The table below contains 11 films that contain carbon, together with their surface energy and work function as calculated in CP2K 2026.2 with PBE.

```
crystal        crystal structure    film  surface energy (J/m²)  work function (eV)
ZrHfCN(11-20)               P3m1   6.4 Å                    2.8               3.418
HfNb2C3(100)                C2/m  14.4 Å                    3.3               3.615
GeSiC2(11-20)                R3m   6.4 Å                    1.8               4.867
HfTiSiC(010)              Pmc2_1  14.4 Å                    2.0               4.028
Nb3CN2(11-20)              P-6m2   4.5 Å                    2.8               3.932
Y2C(11-20)                  R-3m   5.4 Å                    1.4               2.871
SiC(11-20)                  R-3m   9.3 Å                    2.5               4.809
ScZr2C3(001)              I4/mmm  20.8 Å                    1.7               4.486
LaC2(110)                 I4/mmm  14.0 Å                    0.6               2.466
Zr3CN2(10-10)              P-3m1  11.4 Å                    2.6               3.602
Ta4WC5(100)                 I4/m   3.5 Å                    2.3               4.196
```

The surface energy and the work function show no clear relation in this table. Separating the 3 crystals that contain silicon from the rest gives a mean work function of 4.568 eV for the former and 3.573 eV for the latter. The work function ranges from 2.466 eV for LaC2(110) to 4.867 eV for GeSiC2(11-20).